**Crystals that contain barium: mean nearest-neighbour distance, minimum direct gap and density**

Ran 6 crystals that contain barium in VASP 6.6.1 with optPBE-vdW. The table lists the resulting mean nearest-neighbour distance, minimum direct gap and density. The mean atomic mass column comes from the formula, not from the calculations.

```
crystal           structure  mean nearest-neighbour distance (Å)  minimum direct gap (eV)  mean atomic mass (u)  density (g/cm³)
CsBaBr3                Pnma                               3.3072                    4.335                101.99            4.045
BaO2                 I4/mmm                               1.9159                    2.534                 56.44            5.509
BaTiO3                 Amm2                               2.0807                    2.679                 46.64            5.791
BaO               rock salt                               2.7875                    2.162                 76.66            5.877
BaSiO3     cubic perovskite                               2.0737                    1.307                 42.68            6.308
Ba2ScBiO6               R-3                               2.2638                    1.566                 62.46            6.809
```

Trend: larger minimum direct gap, lower density. It holds for most rows, not all. Not all pairs follow. For BaTiO3, minimum direct gap is 2.679 eV and density is 5.791 g/cm³. For BaO2, minimum direct gap is 2.534 eV and density is 5.509 g/cm³. So the larger minimum direct gap comes with the higher density here. CsBaBr3 has the largest minimum direct gap in the table, 4.335 eV. BaSiO3 has the smallest, 1.307 eV.